### Crystals that contain zinc: Poisson's ratio, elastic constant C13, volume per atom and shear modulus

The table we put together listed the Poisson's ratio, elastic constant C13, volume per atom and shear modulus of 7 crystals that contain zinc, all calculated with PW91 in SIESTA 5.4.2.

```
crystal           Poisson's ratio  C13 (GPa)  volume per atom (Å³)  shear modulus (GPa)
LiZnAlF6 (P312)              0.29       59.3                  10.5                   41
MgZn2N2 (P-3m1)              0.30       82.3                  11.2                   58
ZnSe (wurtzite)              0.32       40.9                  23.4                   26
ZnCd2S3 (I-4m2)              0.34       53.8                  24.1                   21
ZnCd2Se3 (I-4m2)             0.35       44.5                  27.8                   17
ZnCd2Te3 (I-4m2)             0.35       26.8                  34.2                   11
LaZnPt2 (P4/mmm)             0.39      102.5                  19.7                   27
```

Looking down the shear modulus column, MgZn2N2 came out on top with 58 GPa, while ZnCd2Te3 was at the other end with 11 GPa. We saw volume per atom run against shear modulus in the main, so that a higher shear modulus usually went with a smaller volume per atom. MgZn2N2 and LiZnAlF6 were among the cases that broke the trend. With 58 GPa, MgZn2N2 had a shear modulus that was higher than the 41 GPa of LiZnAlF6, and still its volume per atom of 11.2 Å³ was larger than the 10.5 Å³ of LiZnAlF6. We grouped together the 3 crystals that contain cadmium. Their shear modulus averaged 16 GPa, while the other crystals averaged 38 GPa.

We kept in mind that PW91 usually overestimates volumes slightly, so its densities run slightly low.